# C-axis phonon-limited resistivities at 300 K in a set of crystals of space group P4/mmm that contain molybdenum

This table gathers calculated c-axis phonon-limited resistivities at 300 K for 11 crystals of space group P4/mmm that contain molybdenum. The calculations were done in the unnamed plane-wave code with PBEsol. The column with the mean atomic mass needs no calculation, since the formula fixes it.

<table>
<tr><th>crystal</th><th>mean atomic mass (u)</th><th>c-axis phonon-limited resistivity at 300 K (μΩ cm)</th></tr>
<tr><td>Al2Mo</td><td>50</td><td>23.96</td></tr>
<tr><td>Ti2NiMo</td><td>63</td><td>36.11</td></tr>
<tr><td>WMoSi4</td><td>65</td><td>10.75</td></tr>
<tr><td>Ti3Ru2Mo</td><td>74</td><td>15.89</td></tr>
<tr><td>TiMo5</td><td>88</td><td>6.97</td></tr>
<tr><td>TiMo7</td><td>90</td><td>6.80</td></tr>
<tr><td>VMo7</td><td>90</td><td>6.53</td></tr>
<tr><td>WMo2</td><td>125</td><td>6.32</td></tr>
<tr><td>TaMo</td><td>138</td><td>9.86</td></tr>
<tr><td>W5Mo3</td><td>151</td><td>5.87</td></tr>
<tr><td>W3Mo</td><td>162</td><td>5.34</td></tr>
</table>

Crystals with a higher c-axis phonon-limited resistivity at 300 K mostly have a lower mean atomic mass. TaMo and VMo7 go against this. Although TaMo has the higher c-axis phonon-limited resistivity at 300 K of the two, 9.86 μΩ cm against 6.53 μΩ cm, its mean atomic mass is higher, 138 u against 90 u. Of the crystals in the table, Ti2NiMo has the highest c-axis phonon-limited resistivity at 300 K, at 36.11 μΩ cm, and W3Mo has the lowest c-axis phonon-limited resistivity at 300 K, at 5.34 μΩ cm.